Results for crystals that contain scandium: minimum optical phonon frequency, maximum zone-centre phonon frequency without LO shift and volume per atom

The table below gives the minimum optical phonon frequency, maximum zone-centre phonon frequency without LO shift and volume per atom of 10 crystals that contain scandium. All values were calculated with SevenNet-l3i5+D3(BJ) in SevenNet.

```
crystal	min. optical phonon at Γ (cm⁻¹)	max. phonon at Γ, no LO shift (cm⁻¹)	volume per atom (Å³)
ScPdSb (half-Heusler)	172.21	220.0	20.767
ScInN2 (P4/mmm)	149.99	488.5	11.995
YSc4N5 (R-3m)	114.29	675.9	11.816
ScIn3N4 (P3m1)	62.58	574.5	15.336
Sc2AlGaS6 (Cm)	61.17	404.7	19.754
Sc2TiGeO7 (Cmc2_1)	39.93	873.7	10.918
Sr2ScBiO6 (P4/mmm)	-74.01	658.1	14.410
MgSc2SnO6 (Imm2)	-83.09	667.4	12.023
Sr2ScBiO6 (C2/c)	-91.88	698.6	14.052
LaScZnO4 (I4mm)	-192.95	695.7	12.532
```

On the whole, a higher maximum zone-centre phonon frequency without LO shift goes together with a smaller volume per atom in this table. Compare Sr2ScBiO6 (C2/c) with ScInN2. The maximum zone-centre phonon frequency without LO shift of Sr2ScBiO6 (C2/c) is higher (698.6 cm⁻¹ against 488.5 cm⁻¹), while its volume per atom is larger (14.052 Å³ against 11.995 Å³), contrary to the tendency. If we separate the 5 crystals that contain oxygen from the rest, their mean volume per atom is 12.787 Å³, against 15.934 Å³ for the rest. No crystal in the table exceeds the volume per atom of ScPdSb, which is 20.767 Å³, and none falls below that of Sc2TiGeO7, which is 10.918 Å³.

If the table shows a negative phonon frequency, that frequency is in fact imaginary. The structure is then not stable in this form.